# Calculated band gap, transverse speed of sound and longitudinal speed of sound of crystals that contain arsenic

This section collects band gap, transverse speed of sound and longitudinal speed of sound for 15 crystals that contain arsenic. The values are results of PBEsol calculations carried out with VASP. Note on the table: the mean atomic mass follows from the formula and is not an output of the calculations.

| crystal | structure | mean atomic mass (u) | band gap (eV) | transverse speed of sound (km/s) | longitudinal speed of sound (km/s) |
|---|---|---|---|---|---|
| Zn3Al3AsP2S3 | Cm | 43 | 1.7 | 3.354 | 6.122 |
| Al3As2P | Cmc2_1 | 44 | 1.7 | 3.486 | 6.297 |
| Zn2Si2AsP3 | C2 | 44 | 1.1 | 3.709 | 6.440 |
| Al2InAsN2 | I-4m2 | 45 | 0.0 | 3.169 | 6.202 |
| Ca4As2O | I4/mmm | 47 | 1.1 | 3.544 | 5.867 |
| BaCaLi2As2 | P-3m1 | 57 | 0.5 | 2.833 | 4.610 |
| Ca6Sb2AsN | Fm-3m | 57 | 0.5 | 3.045 | 5.091 |
| Al2SbAs | Pmn2_1 | 63 | 0.7 | 2.885 | 5.145 |
| AlIn2As2N | Imm2 | 70 | 0.0 | 2.304 | 4.648 |
| NiAsSe | P2_13 | 71 | 0.0 | 2.938 | 5.292 |
| MgCdGe2As4 | I-4 | 73 | 0.3 | 2.349 | 4.414 |
| In4AsP3 | Pm | 78 | 0.3 | 2.465 | 4.565 |
| GaIn3As3P | R3m | 84 | 0.0 | 2.354 | 4.319 |
| AlGa3Sb3As | R3m | 85 | 0.0 | 2.525 | 4.401 |
| In3As2N | I-4m2 | 85 | 0.0 | 2.145 | 4.248 |

Of all entries, In3As2N shows the lowest transverse speed of sound, 2.145 km/s, and Zn2Si2AsP3 the highest, 3.709 km/s. There is a general tendency for the longitudinal speed of sound to be higher in crystals whose transverse speed of sound is higher. An exception is found in AlGa3Sb3As and AlIn2As2N. The transverse speed of sound is 2.525 km/s for AlGa3Sb3As and 2.304 km/s for AlIn2As2N, so AlGa3Sb3As has the higher transverse speed of sound, while its longitudinal speed of sound, 4.401 km/s, is lower than that of AlIn2As2N, 4.648 km/s. The mean transverse speed of sound is 3.067 km/s for the crystals outside the group of 5 that contain indium, and 2.487 km/s within that group.